**Calculated Young's modulus, extinction coefficient at 193 nm and elastic constant C44 for crystals that contain titanium**

For 8 crystals that contain titanium, the Young's modulus, extinction coefficient at 193 nm and elastic constant C44 were calculated with PBEsol, using VASP. The results are given in the following table.

```
crystal,Young's modulus (GPa),extinction coefficient at 193 nm,C44 (GPa)
Ba2TiTaO6 (Fm-3m),267.62,0.92,103.84
Ba2ZrTiO6 (P4/mmm),264.05,1.12,101.08
Sr2ZrTiO6 (P4/mmm),259.85,1.28,89.82
Ba2HfTiO6 (Fm-3m),272.91,1.45,106.70
Ca2ZrTiO6 (P4/mmm),244.76,1.62,75.91
ZrTiPb2O6 (P4/mmm),230.10,2.02,78.06
PbTiO3 (cubic perovskite),252.54,2.26,100.62
TiGeO3 (cubic perovskite),231.40,2.36,76.59
```

Of all entries, TiGeO3 has the highest extinction coefficient at 193 nm (2.36) and Ba2TiTaO6 the lowest (0.92). The data indicate that a lower Young's modulus is usually found alongside a higher extinction coefficient at 193 nm. Ba2HfTiO6 and Ba2ZrTiO6 do not follow the tendency. The extinction coefficient at 193 nm is 1.45 for Ba2HfTiO6 and 1.12 for Ba2ZrTiO6, so higher for Ba2HfTiO6, while the Young's modulus of Ba2HfTiO6 (272.91 GPa) is higher than that of Ba2ZrTiO6 (264.05 GPa). Along Ca2ZrTiO6 1.62, Sr2ZrTiO6 1.28, Ba2ZrTiO6 1.12, where a single element moves down its group, the extinction coefficient at 193 nm decreases from each member to the next.